**Computed outward shift of the neighbours, defect formation energy and maximum shift of a host atom for a set of point defects in crystals that contain selenium**

In this example, 17 point defects in crystals that contain selenium are compared. Their outward shift of the neighbours, defect formation energy and maximum shift of a host atom were calculated with LDA, using SIESTA 5.4.2.

| crystal | crystal structure | defect | mean outward shift of neighbours (Å) | defect formation energy (eV) | max. shift of a host atom (Å) |
|---|---|---|---|---|---|
| WMoSe4 | P-6m2 | Mo-on-W antisite, cell of 24 atoms | -0.003 | -0.49 | 0.0 |
| In2SeS | – | S-on-Se antisite, sheet, cell of 36 atoms | -0.027 | -0.27 | 0.0 |
| ZnCd3Se4 | P-43m | Zn-on-Cd antisite, cell of 32 atoms | -0.143 | -0.06 | 0.1 |
| Ge2SeS | – | Ge vacancy (5-fold site), sheet, cell of 35 atoms | 0.030 | 1.07 | 0.2 |
| In4Se3S | P3m1 | Se vacancy (site 1 of 3), cell of 31 atoms | -0.289 | 2.24 | 0.3 |
| Pt3Se5S | – | Pt-on-Se antisite (site 3 of 5), sheet, cell of 27 atoms | 0.004 | 2.34 | 0.0 |
| Cd2AsPSe6 | – | Se-on-Cd antisite (site 2 of 2), sheet, cell of 30 atoms | 0.097 | 2.64 | 0.6 |
| Mo2SeS3 | P3m1 | Se vacancy, cell of 23 atoms | -0.047 | 2.72 | 0.1 |
| ZnBeSe2 | P3m1 | Be vacancy, cell of 35 atoms | -0.052 | 2.87 | 0.4 |
| NaCuSe | P4/nmm | Se vacancy, cell of 23 atoms | -0.310 | 2.99 | 1.1 |
| Hg2SeS | P3m1 | Se vacancy, −0.75% biaxial strain in the (0001) plane, cell of 35 atoms | 0.563 | 3.10 | 0.7 |
| ZnSe | wurtzite | Se vacancy, +2% biaxial strain in the (0001) plane, cell of 35 atoms | -0.133 | 4.26 | 0.9 |
| Zn4SeS3 | P3m1 | S vacancy (site 2 of 3), cell of 31 atoms | -0.265 | 4.57 | 0.7 |
| ZrTiTe2Se2 | P2/m | Zr vacancy, −0.8% biaxial strain in the (001) plane, cell of 23 atoms | -0.065 | 4.82 | 0.3 |
| WSeS | Pm | W vacancy (next to 2 S and 4 Se), cell of 23 atoms | -0.032 | 4.95 | 0.5 |
| TiWSeS3 | P3m1 | W vacancy, cell of 23 atoms | 0.002 | 5.08 | 0.4 |
| HfSe2 | CdI2 type | Hf vacancy, +1.5% biaxial strain in the (0001) plane, cell of 26 atoms | 0.036 | 6.07 | 0.9 |

In this table, outward shift of the neighbours and maximum shift of a host atom are not related in any clear way. The defects are neutral, and their energies are given for atoms exchanged with the pure elements.